**Crystals that contain mercury: elastic constant C13, elastic constant C11 and Poisson's ratio**

This table covers 11 crystals that contain mercury. For each, it gives the elastic constant C13, elastic constant C11 and Poisson's ratio. We calculated them with PET-MAD-S 1.6 in UPET.

```
crystal,structure,C13 (GPa),C11 (GPa),Poisson's ratio
Cd2Hg5S7,R3m,41.97,78,0.3996
Hg5SeS4,I-4m2,48.19,74,0.3906
Hg5TeS4,I-4m2,45.75,76,0.3808
MgCdHgTe3,P3m1,26.08,55,0.3806
MgHgS2,R3m,39.32,83,0.3692
ZnHg4Se5,R3m,33.60,70,0.3582
CdHgTeS,R3m,32.22,69,0.3547
Zn2HgS3,P3m1,45.38,96,0.3408
ZnHgTeS,R3m,30.73,82,0.3304
K4HgAs2,R-3m,7.97,27,0.3166
HgPbTe2,P4/mmm,21.32,68,0.3081
```

Of all crystals here, Hg5SeS4 has the highest elastic constant C13, with 48.19 GPa. At the other end is K4HgAs2, with 7.97 GPa. The elastic constant C13 and the Poisson's ratio tend to rise together. A higher elastic constant C13 usually goes with a higher Poisson's ratio. An exception is Zn2HgS3. Its elastic constant C13 of 45.38 GPa is higher than the 26.08 GPa of MgCdHgTe3. Its Poisson's ratio of 0.3408 is lower than the 0.3806 of MgCdHgTe3. This is not the only exception. For Hg5TeS4 and Cd2Hg5S7, the elastic constant C13 is 45.75 GPa and 41.97 GPa, so Hg5TeS4 has the higher elastic constant C13. The Poisson's ratio is 0.3808 for Hg5TeS4 and 0.3996 for Cd2Hg5S7, so the Poisson's ratio of Hg5TeS4 is lower. Crystals that contain sulfur number 7. On average their elastic constant C13 is 40.51 GPa, against 22.24 GPa for the others.